Each row of the table is one of 11 crystals of space group R-3m. The columns give the minimum direct gap, formation energy, density and volume per atom. These are results of PBE+D3(BJ) calculations in Quantum ESPRESSO.

```
crystal     minimum direct gap (eV)  formation energy (eV/atom)  density (g/cm³)  volume per atom (Å³)
PbBi6Te10                       0.3                     −0.2486             7.98                33.489
Bi2Te3                          0.2                     −0.2307             7.96                33.426
NaSbTe2                         1.0                     −0.4490             5.46                30.437
Bi2TeSe2                        0.5                     −0.3136             7.84                29.802
CdBr2                           2.9                     −1.0826             5.19                29.048
LiLaBr4                         2.0                     −1.7419             4.71                27.379
ZnBi2Se4                        0.2                     −0.4014             7.53                25.184
MgAl2Se2S2                      2.3                     −1.1337             3.22                22.107
LiAlSe2                         2.0                     −1.0555             4.42                18.030
ZnGeN2                          1.1                      0.0902             7.22                 9.550
ZnSiN2                          2.9                     −0.4889             5.90                 8.551
```

Crystals with a larger minimum direct gap mostly have a lower density. Compare ZnSiN2 with LiLaBr4. ZnSiN2 has a minimum direct gap of 2.9 eV, LiLaBr4 one of 2.0 eV. Still, ZnSiN2 has a higher density, with 5.90 g/cm³ against 4.71 g/cm³. CdBr2 and LiAlSe2 are another exception. CdBr2 has the larger minimum direct gap, with 2.9 eV against 2.0 eV. Yet its density of 5.19 g/cm³ is higher than that of LiAlSe2, which is 4.42 g/cm³. Split the table into two groups. The 4 crystals that contain bismuth have a mean minimum direct gap of 0.3 eV. The rest have a mean of 2.0 eV.